A look at Poisson's ratio, electronic permittivity, static permittivity and effective hole mass in crystals of four elements

Using the unnamed code and PBEsol, we calculated the Poisson's ratio, electronic permittivity, static permittivity and effective hole mass for 8 crystals of four elements, and the table shows the results.

```
crystal             Poisson's ratio  electronic relative permittivity  static relative permittivity  hole mass (mₑ)
Na3Y3Se5S (Cm)                0.234                              6.07                            14             0.4
YScAlN3 (P3m1)                0.249                              6.54                            13             2.0
KNaAl2Te4 (I422)              0.256                              7.27                            16             0.5
Al3Ga2InP6 (Pm)               0.270                              9.50                            12             0.3
Al4CdAs4Se (R3m)              0.289                              9.24                            12             0.3
LiAgB2S4 (I-4)                0.316                              6.83                             9             1.0
Sc2SiSnO7 (Cm)                0.321                              3.78                            12             2.1
Mg3Zn3Se2S4 (P3m1)            0.342                              5.39                             8             0.4
```

No crystal in the table exceeds the Poisson's ratio of Mg3Zn3Se2S4, at 0.342, and none falls below that of Na3Y3Se5S, at 0.234. Here static permittivity and Poisson's ratio pull in opposite directions. Where the static permittivity is higher, the Poisson's ratio is usually lower.

Compare KNaAl2Te4 with Na3Y3Se5S. KNaAl2Te4 has a higher static permittivity, 16 against 14, and still its Poisson's ratio, at 0.256, is higher than that of Na3Y3Se5S, at 0.234. On average, the Poisson's ratio is 0.266 for the 4 crystals that contain aluminium and 0.303 for the others.